Properties of films with (110) faces: mean nearest-neighbour distance and surface energy

Calculations with MACE-MPA-0, performed in MACE 0.3.16, provide the mean nearest-neighbour distance and surface energy of the 17 films with (110) faces shown below.

| crystal | crystal structure | film | mean nearest-neighbour distance (Å) | surface energy (J/m²) |
|---|---|---|---|---|
| SiO2(110) | I-42d | 5.3 Å | 1.637 | 1.23 |
| Y2Si2O7(110) | C2/m | 5.4 Å | 1.751 | 1.11 |
| TiO2(110) | C2/m | 10.7 Å | 1.837 | 0.56 |
| Cu4SeO(110) | P-43m | 9.9 Å | 1.986 | 0.23 |
| HfTiN2(110) | P4/mmm | 6.5 Å | 2.159 | 1.34 |
| ZrAlC2(110) | P4/mmm | 9.1 Å | 2.213 | 1.24 |
| NiSi(110) | Pnma | 5.6 Å | 2.230 | 1.81 |
| Hf3AlN(110) | Cmcm | 12.6 Å | 2.313 | 2.04 |
| AgGaS2(110) | I-42d | 8.2 Å | 2.329 | 0.35 |
| VSiGe(110) | F222 | 6.1 Å | 2.459 | 1.57 |
| MnFe(110) | P4/mmm | 5.1 Å | 2.475 | 2.73 |
| CuSnAs2(110) | I-42d | 6.2 Å | 2.504 | 0.53 |
| HfTiSi2Ge2(110) | F222 | 6.5 Å | 2.525 | 1.51 |
| GaSb(110) | zinc blende | 17.3 Å | 2.667 | 0.43 |
| Li3Au(110) | Fm-3m | 8.8 Å | 2.693 | 0.51 |
| MgPd(110) | CsCl type | 11.3 Å | 2.717 | 1.07 |
| Ta(110) | bcc | 21.1 Å | 2.847 | 2.21 |

Knowing the mean nearest-neighbour distance of a crystal in this table gives little indication of its surface energy.